### Shear modulus, formation energy, longitudinal speed of sound and Poisson's ratio of crystals of space group P2

The table lists the shear modulus, formation energy, longitudinal speed of sound and Poisson's ratio of 8 crystals of space group P2, calculated with PBEsol in the unnamed code.

\begin{tabular}{lrrrr}
\hline
crystal & shear modulus (GPa) & formation energy (eV/atom) & longitudinal speed of sound (km/s) & Poisson's ratio \\
\hline
Al2Ga2Sb2PN & 22.6 & -0.14 & 4.66 & 0.3604 \\
Zr2Si3GeO12 & 25.8 & -2.79 & 4.89 & 0.2522 \\
ZrHfTiGeO8 & 51.4 & -2.91 & 6.67 & 0.3740 \\
LuTa2InO8 & 63.6 & -2.84 & 5.29 & 0.3268 \\
SiCO4 & 75.2 & -1.87 & 8.26 & 0.2120 \\
MgTa2SiO8 & 95.3 & -2.85 & 6.70 & 0.2993 \\
Si3SnO8 & 151.2 & -2.40 & 9.48 & 0.2655 \\
Ta3Mo3C4N2 & 228.0 & -0.57 & 7.43 & 0.2348 \\
\hline
\end{tabular}

There is a tendency for the shear modulus to be higher when the longitudinal speed of sound is higher. ZrHfTiGeO8 and LuTa2InO8 go against this tendency. ZrHfTiGeO8 has the higher longitudinal speed of sound (6.67 km/s against 5.29 km/s), yet its shear modulus is lower: 51.4 GPa against 63.6 GPa. The shear modulus ranges from 22.6 GPa for Al2Ga2Sb2PN to 228.0 GPa for Ta3Mo3C4N2. The mean shear modulus is 129.0 GPa among the 3 crystals that contain tantalum and 65.2 GPa among the rest. These results say nothing about whether each crystal can actually be made, and some are known only from calculations.